Films that contain silicon: work function and density of states near the Fermi level

For 12 films that contain silicon we calculated the work function and density of states near the Fermi level with vdW-DF-cx in VASP, and the table collects those values. The structures weren't relaxed again. They had been relaxed with PBEsol before.

| crystal | crystal structure | film | work function (eV) | DOS within 0.2 eV of the Fermi level (states/eV per atom) |
|---|---|---|---|---|
| CoPtSi2(010) | – | 12 Å, Pt at the surface | 4.87 | 0.31 |
| NiRuSi4(101) | – | 13 Å, Si at the surface | 5.11 | 0.33 |
| Co2PtIrSi4(010) | – | 12 Å, Ir at the surface | 5.04 | 0.35 |
| MoSi2(001) | I4/mmm | 7.8 Å | 4.57 | 0.47 |
| Ti2Si3Ge(100) | C2 | 8.4 Å | 4.34 | 0.49 |
| CoSi2(111) | fluorite | 6.1 Å | 5.27 | 0.55 |
| NiSi(001) | Pnma | 5.5 Å | 4.44 | 0.62 |
| TiMoSi2(100) | P2_1/m | 9.7 Å | 4.08 | 0.70 |
| TaSi2(0001) | P6_222 | 10.9 Å | 4.32 | 0.71 |
| TiSi2(001) | Fddd | 8.5 Å | 3.85 | 0.73 |
| LaSi(010) | Pnma | 7.9 Å | 3.04 | 0.77 |
| FeMoSi2(100) | P2_1 | 9.3 Å | 4.03 | 0.86 |

There's a tendency here in the other direction. Where the density of states near the Fermi level is higher, the work function is usually smaller. If you compare CoSi2(111) with CoPtSi2(010), it goes against the trend. CoSi2(111) has the higher density of states near the Fermi level (0.55 states/eV per atom against 0.31 states/eV per atom), and still its work function (5.27 eV) is larger than that of CoPtSi2(010) (4.87 eV). For density of states near the Fermi level, the two ends are FeMoSi2(100) at 0.86 states/eV per atom and CoPtSi2(010) at 0.31 states/eV per atom.